For 6 crystals of space group P4/mmm, the lattice parameter a, formation energy and extinction coefficient at 589 nm were calculated with rMS-RPBEl, using VASP, and are collected in the table below.

\begin{tabular}{lrrr}
\hline
crystal & a (Å) & formation energy (eV/atom) & extinction coefficient at 589 nm \\
\hline
FeSi2 & 2.68 & -0.3537 & 2.135 \\
FeRuSi4 & 3.92 & -0.3482 & 1.807 \\
RuSi2 & 2.86 & -0.4241 & 1.253 \\
TaRuPb2O6 & 4.04 & -1.4050 & 0.327 \\
TaFePb2O6 & 4.00 & -1.5735 & 0.106 \\
TaAlPb2O6 & 3.98 & -2.0038 & 0.003 \\
\hline
\end{tabular}

As a tendency, a higher formation energy goes with a higher extinction coefficient at 589 nm. A few crystals may depart from it. Compare FeRuSi4 with FeSi2: the formation energy is higher for FeRuSi4 (−0.3482 eV/atom) than for FeSi2 (−0.3537 eV/atom), while the extinction coefficient at 589 nm of FeRuSi4 (1.807) is lower than that of FeSi2 (2.135). This is an exception to the tendency. The 3 crystals that contain lead have a mean extinction coefficient at 589 nm of 0.145. For the others, the mean is 1.732.